The 10 point defects in crystals that contain silicon in the table below are compared by their density of states near the Fermi level and substitution energy, which were computed with VASP 6.6.1 at the r2SCAN level.

| crystal | crystal structure | defect | DOS within 0.4 eV of the Fermi level (states/eV per atom) | substitution energy (eV) |
|---|---|---|---|---|
| Si4GeSn | Cm | P-doped, cell of 36 atoms | 0.1 | 0.192 |
| Si3Pb | P-4m2 | In-doped, cell of 32 atoms | 0.2 | −0.213 |
| TaSi4C5 | P3m1 | Sb-doped, cell of 40 atoms | 0.2 | 3.331 |
| Si3Sn | P2_1/m | Bi-doped, cell of 32 atoms | 0.2 | 0.941 |
| Si5Pb3 | Pmm2 | B-doped, cell of 32 atoms | 0.2 | 0.289 |
| NbReSi | P-62m | As-doped, cell of 27 atoms | 0.4 | 1.224 |
| Ti2NiPtSi2 | Pmn2_1 | Ag-doped, cell of 24 atoms | 0.5 | 2.765 |
| LaRuSi | P4/nmm | As-doped, cell of 24 atoms | 0.6 | −0.330 |
| TiCoSi | P-62m | Ni-doped, cell of 27 atoms | 0.6 | −0.236 |
| V3Si | Pm-3n | Hf-doped, cell of 32 atoms | 1.2 | 1.137 |

At 3.331 eV, the substitution energy of Sb-doped TaSi4C5 is the highest in the table, whereas As-doped LaRuSi has the lowest substitution energy, with −0.330 eV. In this table, the substitution energy and the density of states near the Fermi level do not seem to be related in any clear way.